Each row is one of 14 point defects in crystals that contain indium. The columns give the change in volume per atom and distance to the site's neighbours. These are calculated values, obtained with PBE in VASP.

| crystal | crystal structure | defect | change in volume (%) | mean distance to neighbours (Å) |
|---|---|---|---|---|
| In6Sb5As | P-4m2 | Zn-doped, cell of 24 atoms | -1.921 | 2.69 |
| AlIn5Sb4As2 | P3m1 | S-doped, cell of 48 atoms | -0.765 | 2.74 |
| Ga3InAs4 | R3m | Fe-doped, cell of 32 atoms | -0.700 | 2.43 |
| LuInCu2 | Heusler | Ag-doped, cell of 32 atoms | -0.356 | 2.82 |
| In | bcc | Pb-doped, cell of 32 atoms | 0.734 | 3.37 |
| GaIn3As2P2 | P-4m2 | Ge-doped, cell of 32 atoms | 0.811 | 2.56 |
| AlInAsP | Pmm2 | 25% S, −1.5% biaxial strain in the (001) plane | 1.089 | 2.56 |
| GaIn2N3 | P3m1 | 8.33% Pb | 1.169 | 2.24 |
| GaInSbAs | R3m | Pb-doped, cell of 28 atoms | 1.475 | 2.85 |
| In4Sb3As | P-43m | 12.5% Sn | 1.553 | 2.87 |
| Zr2InCo2 | P4/mbm | 25% Na | 2.173 | 2.86 |
| In3Sb2As | Imm2 | Te-doped, cell of 30 atoms | 2.410 | 2.98 |
| InS | Pnnm | 6.25% As | 3.256 | 2.69 |
| Ga3InN4 | Amm2 | 16.7% Pb, −0.5% biaxial strain in the (010) plane | 3.886 | 2.21 |

In this table, the change in volume per atom says little about the distance to the site's neighbours.